The table below lists the density, volume per atom, formation energy and band gap of 10 crystals that contain cadmium, and every value in it was calculated with r2SCAN in VASP 6.6.1.

| crystal | structure | density (g/cm³) | volume per atom (Å³) | formation energy (eV/atom) | band gap (eV) |
|---|---|---|---|---|---|
| CdAu3 | Fm-3m | 16.02 | 18.224 | -0.116 | 0.00 |
| Cd4Pt | Ccce | 8.94 | 23.950 | -0.093 | 0.00 |
| Cd4Te2SeS | P4/mmm | 6.76 | 25.070 | -0.466 | 0.00 |
| CdSn2Te3 | P-3m1 | 6.56 | 30.932 | -0.306 | 0.00 |
| Cd5Te4Se | Imm2 | 5.64 | 33.894 | -0.595 | 1.00 |
| MgZnCd3Te5 | Cm | 5.28 | 33.502 | -0.656 | 1.55 |
| CdSiAs2 | Aem2 | 4.97 | 24.232 | -0.155 | 0.00 |
| Cs2Cd2I5Br | I4/mmm | 4.84 | 41.333 | -1.314 | 0.23 |
| Mg3Zn2CdTe6 | Cm | 4.65 | 32.208 | -0.796 | 2.10 |
| Al3GaCd2S8 | C2 | 3.30 | 22.708 | -1.089 | 3.12 |

There is a clear inverse trend between the band gap and the formation energy. On the whole, the crystals with a larger band gap show a lower formation energy. An exception can be found in MgZnCd3Te5 and Cs2Cd2I5Br. With 1.55 eV, MgZnCd3Te5 has a larger band gap than Cs2Cd2I5Br with 0.23 eV, yet its formation energy (-0.656 eV/atom) is higher than the formation energy of Cs2Cd2I5Br (-1.314 eV/atom).